Crystals that contain gallium: mean nearest-neighbour distance, density and band gap

We calculated the mean nearest-neighbour distance, density and band gap of 11 crystals that contain gallium with PBE+D3(BJ). The calculations used GPAW 26.7.0. The table gives the results. The column for mean atomic mass is derived from the formula rather than calculated.

```
crystal             mean atomic mass (u)  mean nearest-neighbour distance (Å)  density (g/cm³)  band gap (eV)
GaInSb2 (P3m1)                       107                                2.702             5.61           0.00
GaTlTeSe (R3m)                       120                                2.659             6.76           0.00
GaTlSeS (P-6m2)                       96                                2.535             6.16           0.00
Ga2SiTe (P3m1)                        74                                2.493             4.74           0.00
AlGa3Sb4 (P3m1)                       90                                2.653             5.21           0.17
Al2Ga5InTe8 (P3m1)                    96                                2.604             5.21           0.21
Ga2In4TeSe5 (Cm)                      93                                2.598             5.47           0.23
GaCuBr2Cl2 (Cm)                       61                                2.423             4.37           0.59
Al2GaSb3 (P3m1)                       81                                2.658             4.68           0.61
Ga3AlAs4 (P3m1)                       67                                2.463             4.82           0.62
Ga3AsP2 (P3m1)                        58                                2.390             4.46           1.12
```

The 3 crystals that contain selenium have a mean band gap of 0.08 eV. The others have a mean of 0.42 eV. In most cases, a larger band gap goes with a lower mean atomic mass. An exception is Al2Ga5InTe8. Its band gap of 0.21 eV is larger than the 0.00 eV of Ga2SiTe. Its mean atomic mass of 96 u is higher than the 74 u of Ga2SiTe. These calculations do not show whether all of these crystals can be made. Some exist only on paper.